This table holds calculated ionisation energy and band gap for 11 films with (11-20) faces, obtained with r2SCAN in VASP.

| crystal | crystal structure | film | ionisation energy (eV) | band gap (eV) |
|---|---|---|---|---|
| MgZn4S5(11-20) | R3m | 5.8 Å | 6.35 | 3.25 |
| Zn2SeS(11-20) | P3m1 | 7.8 Å | 6.25 | 2.92 |
| Si2Ge3Sn(11-20) | P3m1 | 4.1 Å, H-capped | 5.12 | 2.30 |
| CdSnO3(11-20) | R-3 | 8.2 Å | 7.06 | 1.69 |
| CdHgTeSe(11-20) | P3m1 | 6.8 Å | 5.72 | 1.57 |
| ZnHgTeSe(11-20) | P3m1 | 8.6 Å | 5.68 | 1.41 |
| Hg5Te2S3(11-20) | R3m | 6.6 Å | 5.64 | 1.29 |
| Hg2TeSe(11-20) | R3m | 6.9 Å | 5.28 | 0.91 |
| Sn2TeSe(11-20) | R-3m | 8.7 Å | 4.71 | 0.90 |
| K2PtC2(11-20) | P-3m1 | 5.2 Å | 1.23 | 0.88 |
| In2AsP(11-20) | R3m | 6.3 Å | 5.27 | 0.83 |

Crystals with a larger band gap mostly had a higher ionisation energy as well. Si2Ge3Sn(11-20) and ZnHgTeSe(11-20) went against this. Si2Ge3Sn(11-20) had the larger band gap, 2.30 eV against 1.41 eV, but its ionisation energy, 5.12 eV, was lower than the 5.68 eV of ZnHgTeSe(11-20). Another pair that did not follow the tendency was Zn2SeS(11-20) and CdSnO3(11-20). Zn2SeS(11-20) had the larger band gap (2.92 eV versus 1.69 eV), but its ionisation energy was lower, at 6.25 eV against 7.06 eV. The lowest ionisation energy in the table belonged to K2PtC2(11-20) (1.23 eV), the highest to CdSnO3(11-20) (7.06 eV).